**Maximum atomic spin moment and gap between filled and empty levels in point defects in crystals that contain oxygen**

The maximum atomic spin moment and gap between filled and empty levels of 12 point defects in crystals that contain oxygen were calculated with LDA, using VASP 6.6.1, and are collected in the table. Structural relaxation preceded the calculations and was carried out with r2SCAN.

```
crystal,crystal structure,defect,max. spin moment of an atom (μB),gap between filled and empty levels (eV)
Sr3GeO5,P-43m,"Al-doped, cell of 36 atoms",0.2,0.00
ZnSiO3,Imm2,"P-doped, cell of 50 atoms",0.3,0.28
ZrO2,I4_1/amd,"P-doped, cell of 30 atoms",0.3,0.47
CaCdC2O6,R-3,"Ag-doped, cell of 40 atoms",0.4,0.00
SiGeO4,C222_1,"P-doped, cell of 24 atoms",0.4,0.72
BaO2,I4/mmm,"Si-doped, cell of 24 atoms",0.4,0.25
BPO4,I-4,"B-on-P antisite, cell of 30 atoms",0.4,0.80
Mg2GeO4,spinel,"Ag-doped, cell of 56 atoms",0.4,0.00
SiO2,rutile,"Au-doped, cell of 48 atoms",0.5,0.33
Ta2O5,Pmmn,12.5% Rh,0.8,0.05
NiMoO4,P2/c,"Cu-doped, cell of 24 atoms",1.4,0.00
SnO2,P4_2/mnm,"Mn-doped, cell of 24 atoms",2.7,1.03
```

The gap between filled and empty levels shows no systematic dependence on the maximum atomic spin moment among these crystals.